**Results for point defects in crystals that contain magnesium: distance to the site's neighbours and change in volume per atom**

Calculated values of distance to the site's neighbours and change in volume per atom are given for 10 point defects in crystals that contain magnesium. All calculations were carried out in VASP at the PBE+D3(BJ) level.

```
crystal     crystal structure                                                                defect  mean distance to neighbours (Å)  change in volume (%)
MgCd5Te3S3                 Pm                                                                20% Al                             2.58                -0.319
MgAl2SiO6               P-3m1                                            Ga-doped, cell of 40 atoms                             2.00                -0.204
Mg2IBr3                  P3m1                                            Au-doped, cell of 24 atoms                             2.77                 0.204
MgCdI2Br2                Pmm2                                                              12.5% Te                             2.76                 0.669
MgSe3N                    R-3                                                               12.5% O                             2.01                 0.742
MgBr2               CdI2 type                    11.1% In, −0.5% biaxial strain in the (0001) plane                             2.85                 0.836
Mg2Ge            antifluorite                                            In-doped, cell of 24 atoms                             2.80                 1.141
MgCl2               CdI2 type                                            Au-doped, cell of 27 atoms                             2.62                 2.065
MgAl2Se2S2               R-3m  Bi-doped, −2.4% biaxial strain in the (0001) plane, cell of 28 atoms                             2.73                 2.691
MgZnO2                   Pmma                                            In-doped, cell of 32 atoms                             2.16                 3.168
```

Of all entries, MgBr2 with 11.1% In has the largest distance to the site's neighbours, at 2.85 Å, and Ga-doped MgAl2SiO6 the smallest, at 2.00 Å. No clear relation between the change in volume per atom and the distance to the site's neighbours is seen in this table. Of the crystals listed, 3 contain bromine. Their mean distance to the site's neighbours is 2.79 Å, against 2.41 Å for the remaining entries.